Table of densities of states near the Fermi level for crystals of two elements

We calculated the densities of states near the Fermi level of 9 crystals of two elements with MS2 in GPAW, and the table summarizes the results. Before these calculations, the structures were relaxed with a different method, r2SCAN. Keep in mind that the mean atomic mass is taken from the formula and is not an outcome of the calculations.

| crystal | structure | DOS within 0.2 eV of the Fermi level (states/eV per atom) | mean atomic mass (u) |
|---|---|---|---|
| GeSn | zinc blende | 0.019 | 95.7 |
| InBi | wurtzite | 0.053 | 161.9 |
| TiB2 | P6/mmm | 0.138 | 23.2 |
| CrO2 | P4_2/mnm | 0.147 | 28.0 |
| CaAl6 | Pm-3m | 0.165 | 28.9 |
| BaAl4 | I4/mmm | 0.237 | 49.1 |
| HfC2 | P6/mmm | 0.265 | 67.5 |
| ZrSi | Cmmm | 0.427 | 59.7 |
| AlIr3 | Cu3Au type | 1.019 | 150.9 |

The density of states near the Fermi level ranges from 0.019 states/eV per atom for GeSn to 1.019 states/eV per atom for AlIr3. In this table there is no clear relation between the mean atomic mass and the density of states near the Fermi level. Of the crystals in the table, 3 contain aluminium. Their mean density of states near the Fermi level is 0.474 states/eV per atom, while the others average 0.175 states/eV per atom.